For this screening we calculated the density, volume per atom and band gap of 10 crystals that contain selenium using PBE as implemented in Quantum ESPRESSO 7.5, and the results are collected in the table. The column with the mean atomic mass needs no calculation, since it follows from the chemical formula.

| crystal | structure | mean atomic mass (u) | density (g/cm³) | volume per atom (Å³) | band gap (eV) |
|---|---|---|---|---|---|
| Mg3SeO2 | P-3m1 | 30.6 | 3.893 | 13.071 | 0.00 |
| Sc2SeC | P3m1 | 45.2 | 3.509 | 21.402 | 1.16 |
| Fe2SeS3 | Pm | 47.8 | 5.534 | 14.345 | 0.63 |
| Mn2SeS | C222 | 55.2 | 4.085 | 22.447 | 1.16 |
| ZrSiSe | P4/nmm | 66.1 | 5.881 | 18.663 | 0.00 |
| Rb8Se3S | Pm-3m | 79.4 | 3.039 | 43.380 | 1.81 |
| Zn2InAgSe4 | I-42m | 83.7 | 5.328 | 26.074 | 0.38 |
| KAg3Se2 | C2/m | 86.8 | 5.797 | 24.857 | 0.00 |
| CdHgSeS | R3m | 106.0 | 6.204 | 28.373 | 0.00 |
| Au2GePbSe4 | I-4 | 123.7 | 7.070 | 29.056 | 0.20 |

For the 4 entries that contain sulfur, the mean band gap comes to 0.90 eV, while the remaining crystals average 0.29 eV. On the whole, the band gap and the density run against each other: where the band gap is larger, the density tends to be lower.

Compare Fe2SeS3 with Mg3SeO2: the band gap is larger for Fe2SeS3 (0.63 eV against 0.00 eV), while the density is higher (5.534 g/cm³ against 3.893 g/cm³). We also see an exception in Au2GePbSe4 compared with KAg3Se2. At 0.20 eV, Au2GePbSe4 has a larger band gap than KAg3Se2 (0.00 eV), but a higher density (7.070 g/cm³ against 5.797 g/cm³). With PBE, calculated band gaps tend to come out smaller than measured values.